### Minimum direct gap and formation energy of crystals that contain bismuth from calculation

For 6 crystals that contain bismuth, the minimum direct gap and formation energy given in the table were obtained from PBEsol calculations performed with GPAW. The mean atomic mass is not a calculated result but follows directly from the chemical formula.

| crystal | minimum direct gap (eV) | mean atomic mass (u) | formation energy (eV/atom) |
|---|---|---|---|
| Al3BiO6 (R3) | 2.72 | 38.6 | -2.484 |
| Al12BiSb4AsP6 (Cm) | 0.49 | 53.4 | -0.282 |
| Sn2Bi2O7 (Fd-3m) | 2.88 | 69.8 | -1.558 |
| Ca4BiSbO (I4mm) | 1.10 | 72.4 | -1.620 |
| K4CdBi2 (R-3m) | 0.49 | 98.1 | -0.349 |
| K4AgAuBiSb (Cm) | 1.17 | 99.0 | -0.397 |

A smaller minimum direct gap is mostly found in crystals whose formation energy is higher. Not all pairs follow the trend. For Sn2Bi2O7, the formation energy is higher than for Al3BiO6 (-1.558 eV/atom against -2.484 eV/atom), while the minimum direct gap of Sn2Bi2O7 (2.88 eV) is larger than that of Al3BiO6 (2.72 eV).

The formation energy is highest for Al12BiSb4AsP6 (-0.282 eV/atom) and lowest for Al3BiO6 (-2.484 eV/atom). The 3 crystals that contain oxygen have a mean formation energy of -1.887 eV/atom, while the remaining ones average -0.343 eV/atom. Some of these crystals exist only on paper, and calculations of this kind cannot show whether all of them can be made.